# Computed maximum atomic spin moment and density of states near the Fermi level across point defects in crystals that contain nickel

For this table we calculated the maximum atomic spin moment and density of states near the Fermi level of 16 point defects in crystals that contain nickel, using r2SCAN as implemented in the unnamed plane-wave code. The geometries going into these calculations come from a prior relaxation with PBEsol.

| crystal | crystal structure | defect | max. spin moment of an atom (μB) | DOS within 0.4 eV of the Fermi level (states/eV per atom) |
|---|---|---|---|---|
| FeNi6Pt | Fm-3m | Cu-doped, cell of 32 atoms | 3.2 | 0.84 |
| Fe4Ni7Pt5 | P-4m2 | 20% Ag | 3.4 | 0.64 |
| MnNi | CsCl type | Pt-doped, cell of 32 atoms | 3.7 | 0.52 |
| Mn3Ni2Si | Fd-3m | Ni vacancy, cell of 23 atoms | 3.7 | 0.43 |
| Fe8Co3Ni | Pm-3m | Ge-doped, cell of 24 atoms | 3.0 | 0.53 |
| FeCo3Ni3Ge | P4mm | Al-doped, cell of 32 atoms | 3.0 | 0.67 |
| Co3Ni3Pt2 | Pmmm | 16.7% Pd | 2.1 | 0.83 |
| MnFe2Ni5 | C222 | Ni vacancy (site 1 of 4), cell of 31 atoms | 3.5 | 0.62 |
| TiNiBi2Se6 | R3 | Ti-on-Bi antisite (site 2 of 2), cell of 30 atoms | 1.3 | 0.24 |
| MnCo4Ni3 | P-4m2 | Ni vacancy (next to 8 Co, 2 Mn and 2 Ni), cell of 31 atoms | 3.4 | 0.81 |
| AlCoNiCu | I-4m2 | Ni vacancy, cell of 31 atoms | 1.6 | 0.63 |
| Ni | hcp | 2.78% Cu | 0.8 | 1.43 |
| HfCoNiSi2 | I-4m2 | Si-on-Co antisite, cell of 25 atoms | 0.8 | 0.38 |
| FeNi | P4/mmm | B interstitial, cell of 33 atoms | 2.9 | 0.55 |
| Al3CoNi2 | P-3m1 | Ni-on-Al antisite (next to 2 Co and 6 Ni), cell of 36 atoms | 1.3 | 0.40 |
| CoNiPt2 | Cmmm | Pt vacancy (site 1 of 2), cell of 31 atoms | 2.2 | 0.89 |

The highest density of states near the Fermi level in this set belongs to Ni with 2.78% Cu (1.43 states/eV per atom). The lowest belongs to the Ti-on-Bi antisite in TiNiBi2Se6 (0.24 states/eV per atom). If you compare density of states near the Fermi level with maximum atomic spin moment row by row, no consistent trend shows up. The Ni vacancy in MnFe2Ni5 and the Ni vacancy in AlCoNiCu have nearly the same density of states near the Fermi level (0.62 states/eV per atom and 0.63 states/eV per atom), but their maximum atomic spin moments clearly differ: 3.5 μB against 1.6 μB.